# Maximum shift of a host atom, defect formation energy and density of states near the Fermi level computed for a set of sulfur vacancies in crystals that contain sulfur

We calculated maximum shift of a host atom, defect formation energy and density of states near the Fermi level for 7 sulfur vacancies in crystals that contain sulfur. All values come from PBEsol calculations carried out in VASP 6.6.1.

```
crystal     crystal structure                                            defect  max. shift of a host atom (Å)  defect formation energy (eV)  DOS within 0.4 eV of the Fermi level (states/eV per atom)
NbS                 NiAs type                       S vacancy, cell of 35 atoms                          0.061                          0.73                                                       0.60
Cd3Se2S                 P-3m1                       S vacancy, cell of 23 atoms                          0.093                          2.02                                                       0.14
NiS                 NiAs type                       S vacancy, cell of 35 atoms                          0.203                          0.27                                                       0.75
CuAsS                    Pnma                       S vacancy, cell of 23 atoms                          0.507                          2.04                                                       0.11
Sn4Te3S5                   Cm         S vacancy (site 2 of 4), cell of 23 atoms                          0.525                          1.24                                                       0.28
TiSn3Te4S4                R3m        S vacancy (next to 3 Sn), cell of 23 atoms                          0.572                          1.23                                                       0.49
Ga2NiS4                     –  S vacancy (4-fold site), sheet, cell of 27 atoms                          1.337                          1.17                                                       0.37
```

In this table, density of states near the Fermi level and maximum shift of a host atom show no clear relation to each other. Among these crystals, the S vacancy in Ga2NiS4 has the largest maximum shift of a host atom, 1.337 Å, and the S vacancy in NbS has the smallest, 0.061 Å. Only neutral defects are considered, and their energies are defined for exchange of atoms with the pure elements.